### Summary of volume per atom and density for crystals that contain boron

Calculations with PBE in VASP gave the volume per atom and density listed here for 17 crystals that contain boron. The mean atomic mass came from the formula, not from the calculations.

| crystal | structure | volume per atom (Å³) | mean atomic mass (u) | density (g/cm³) |
|---|---|---|---|---|
| BAs2 | CdI2 type | 15.0 | 53.6 | 5.9 |
| B3O2 | Cm | 9.7 | 12.9 | 2.2 |
| Si3B | Pm-3n | 12.6 | 23.8 | 3.1 |
| ZrB2 | P1 | 10.3 | 37.6 | 6.1 |
| Na3B | P6/mmm | 28.4 | 19.9 | 1.2 |
| SiB2 | Pn-3m | 15.1 | 16.6 | 1.8 |
| Nb3BN2 | P6/mmm | 13.2 | 52.9 | 6.7 |
| Al4B3Sb | P-3m1 | 14.1 | 32.8 | 3.9 |
| LaB | CsCl type | 19.9 | 74.9 | 6.3 |
| PtB5 | P4/mmm | 8.0 | 41.5 | 8.6 |
| NaB2 | cubic Laves | 9.2 | 14.9 | 2.7 |
| PtB | Cmmm | 13.3 | 102.9 | 12.8 |
| BSi2N | P-3m1 | 14.3 | 20.2 | 2.3 |
| B2BiN | P-4m2 | 12.9 | 61.2 | 7.9 |
| BaB2 | P6/mmm | 15.6 | 53.0 | 5.6 |
| BaTl3B | Pm-3m | 29.0 | 152.3 | 8.7 |
| Sc3B2Sb | P-6m2 | 21.1 | 46.4 | 3.7 |

As a tendency, crystals with a higher mean atomic mass also showed a higher density. BAs2 and PtB5 went against this. BAs2 had the higher mean atomic mass, 53.6 u against 41.5 u, but its density, 5.9 g/cm³, was lower than the 8.6 g/cm³ of PtB5. The volume per atom was 15.0 Å³ for BAs2 and 8.0 Å³ for PtB5. That difference explained why BAs2 was the less dense one even though its atoms were heavier. The tendency also failed for Na3B and B3O2. Here Na3B was the crystal with the higher mean atomic mass, 19.9 u compared with 12.9 u, and still its density was lower than that of B3O2: 1.2 g/cm³ against 2.2 g/cm³. Na3B was less dense than B3O2 although its atoms were heavier, because they took up more room (28.4 Å³ per atom against 9.7 Å³). The lowest density in the table belonged to Na3B (1.2 g/cm³), the highest to PtB (12.8 g/cm³). Volumes from PBE are usually a little larger than measured ones, which makes the densities slightly too low.